**Crystals of three elements: minimum direct gaps**

This table holds minimum direct gaps for 12 crystals of three elements. The calculations used HSE06@PBE as implemented in GPAW 26.7.0. All crystal structures had been relaxed with r2SCAN before these calculations. Mean atomic masses come from the formulas, not from the calculations.

| crystal | minimum direct gap (eV) | mean atomic mass (u) |
|---|---|---|
| Si2SnC3 (P6_3mc) | 3.4 | 35 |
| Ge2SnO6 (C2) | 4.6 | 40 |
| LuHO2 (Pmn2_1) | 6.6 | 52 |
| MgGeO3 (R-3c) | 4.4 | 29 |
| Na2ZnBr4 (Pnma) | 5.0 | 62 |
| Sr2SeS (P4/mmm) | 3.3 | 72 |
| Al3AsP2 (P3m1) | 3.3 | 36 |
| Al3B5N8 (Cm) | 4.7 | 15 |
| MgGeN2 (P3m1) | 1.5 | 31 |
| Ga2InP3 (P3m1) | 1.8 | 58 |
| KMgF3 (cubic perovskite) | 9.9 | 24 |
| LiSbO3 (R-3) | 5.1 | 35 |

The largest minimum direct gap is found for KMgF3 (9.9 eV), the smallest minimum direct gap for MgGeN2 (1.5 eV). Knowing the mean atomic mass of a crystal here does not tell much about its minimum direct gap.